The 7 films that contain aluminium in the table are listed with their work function and surface energy. These were obtained from calculations with PBEsol in VASP 6.6.1.

| crystal | crystal structure | film | work function (eV) | surface energy (J/m²) |
|---|---|---|---|---|
| BaAl2In2(010) | Imm2 | 4.7 Å | 3.689 | 0.8 |
| ZrAlC2(110) | P4/mmm | 11.4 Å | 4.142 | 1.3 |
| Al12Mo(001) | Im-3 | 3.8 Å | 4.218 | 1.4 |
| Sc2Al(10-10) | P6_3/mmc | 12.6 Å | 3.704 | 1.6 |
| Al2NiAgRu(110) | I4mm | 4.2 Å | 4.726 | 1.9 |
| AlIr(110) | CsCl type | 12.7 Å | 5.086 | 2.1 |
| Al5Ni2IrRu2(110) | P4mm | 4.2 Å | 4.894 | 2.3 |

Crystals with a higher surface energy mostly have a larger work function as well. Sc2Al(10-10) and ZrAlC2(110) run against this tendency. Sc2Al(10-10) has the higher surface energy, 1.6 J/m² against 1.3 J/m², but its work function, 3.704 eV, is smaller than the 4.142 eV of ZrAlC2(110). The surface energy ranges from 0.8 J/m² for BaAl2In2(010) to 2.3 J/m² for Al5Ni2IrRu2(110).